## Density and volume per atom of crystals of space group Pm

Calculations with CHGNet 0.3.0 in the chgnet package were carried out for 8 crystals of space group Pm, and the resulting density and volume per atom are tabulated below.

| crystal | density (g/cm³) | volume per atom (Å³) |
|---|---|---|
| AlGa3InSb5 | 5.1 | 31.16 |
| CoRu3Si4 | 7.5 | 13.12 |
| Nb2CN | 7.8 | 11.28 |
| ZrNb3CN3 | 7.7 | 11.36 |
| GaIn3N4 | 6.6 | 14.89 |
| Ti4Ni3PtSi4 | 6.8 | 13.71 |
| B2AsP | 4.1 | 12.80 |
| AlBP2 | 2.6 | 15.72 |

Where the density is higher, the volume per atom is usually smaller. GaIn3N4 does not follow this tendency. Compared with B2AsP, it has the higher density (6.6 g/cm³ against 4.1 g/cm³), but the larger volume per atom (14.89 Å³ against 12.80 Å³).

For GaIn3N4, a larger volume per atom is combined with a higher density than for B2AsP. The explanation lies in the atomic masses: on average, the atoms of GaIn3N4 weigh 59 u, those of B2AsP 32 u. Nb2CN has the highest density of the table, 7.8 g/cm³, and AlBP2 the lowest, 2.6 g/cm³.